The following table gives the density of states near the Fermi level and defect formation energy of 9 point defects in crystals that contain platinum. Every value in it was calculated with PBE in GPAW.

| crystal | crystal structure | defect | DOS within 0.4 eV of the Fermi level (states/eV per atom) | defect formation energy (eV) |
|---|---|---|---|---|
| MgIn3Pt2 | R3m | B interstitial, cell of 25 atoms | 0.40 | 2.29 |
| Li2Mg4NiPt | R-3m | Li vacancy, cell of 31 atoms | 0.42 | 0.48 |
| PdPtSi | half-Heusler | Si interstitial, cell of 25 atoms | 0.50 | 1.85 |
| Pt2Si3 | P6_3/mmc | Pt-on-Si antisite (4-fold site), cell of 30 atoms | 0.30 | 1.51 |
| InPt5As | P4/mmm | Pt-on-As antisite, cell of 28 atoms | 0.50 | 2.11 |
| Pd5PtSi3 | Amm2 | Pd vacancy (site 2 of 3), cell of 35 atoms | 0.23 | 1.40 |
| Ni3PtSi2Ge2 | Pm | Pt interstitial, cell of 33 atoms | 0.31 | 0.47 |
| AlPt | P2_13 | Al-on-Pt antisite, cell of 32 atoms | 0.18 | 3.91 |
| Fe6NiPt | Fm-3m | Fe-on-Pt antisite, cell of 32 atoms | 1.15 | 0.78 |

Knowing the density of states near the Fermi level of a crystal in this table tells us little about its defect formation energy. Of the crystals in the table, the Al-on-Pt antisite in AlPt has the highest defect formation energy (3.91 eV) and the Pt interstitial in Ni3PtSi2Ge2 the lowest (0.47 eV).